The table below gives effective hole mass and minimum direct gap for 8 crystals of space group P4/mmm, calculated with PBEsol using SIESTA. The atomic positions and cell shapes were taken from a prior relaxation with PBE. The column with the mean atomic mass was not calculated. It is simply worked out from the chemical formula.

| crystal | hole mass (mₑ) | mean atomic mass (u) | minimum direct gap (eV) |
|---|---|---|---|
| Ba3ZrSn2O9 | 1.374 | 59.0 | 1.30 |
| BaCaMg2O4 | 0.941 | 36.3 | 0.56 |
| LaYGa2O6 | 0.844 | 46.3 | 3.07 |
| LuYGa2O6 | 0.766 | 49.9 | 3.02 |
| TaAlPb2O6 | 0.479 | 71.8 | 1.42 |
| NbAlPb2O6 | 0.465 | 63.0 | 0.82 |
| Ti2SnPbO6 | 0.395 | 51.8 | 1.28 |
| TaAlSn2O6 | 0.348 | 54.1 | 1.09 |

In this table the minimum direct gap and the effective hole mass show no clear relation. The minimum direct gap is almost the same for Ba3ZrSn2O9 (1.30 eV) and Ti2SnPbO6 (1.28 eV), yet the effective hole mass differs clearly, 1.374 mₑ against 0.395 mₑ.